## Calculated density of states near the Fermi level and net spin moment per atom of crystals of 5 elements

We begin with a table of 6 crystals of 5 elements and their density of states near the Fermi level and net spin moment per atom. The values come from calculations with LAK, carried out in VASP 6.6.1. The crystal structures were relaxed beforehand with PBE, a different method from the one used for these values. It should be kept in mind that these calculations say nothing about whether every crystal here can be made. Some are known only as calculated structures.

| crystal | structure | DOS within 0.2 eV of the Fermi level (states/eV per atom) | net moment per atom (μB) |
|---|---|---|---|
| KTaFeBiO6 | P4mm | 0.3 | 0.3 |
| BaSrCrBiSe6 | F-43m | 0.7 | 0.3 |
| CaTaFePbO6 | F-43m | 0.6 | 0.2 |
| BaSrCrBiO6 | F-43m | 0.6 | 0.1 |
| BaSrMgReO6 | F-43m | 0.4 | 0.1 |
| TaRuGePbO6 | F-43m | 0.3 | 0.1 |

The 3 crystals that contain tantalum have a mean density of states near the Fermi level of 0.4 states/eV per atom, while the others average 0.6 states/eV per atom. For these crystals the net spin moment per atom does not follow the density of states near the Fermi level in any clear way.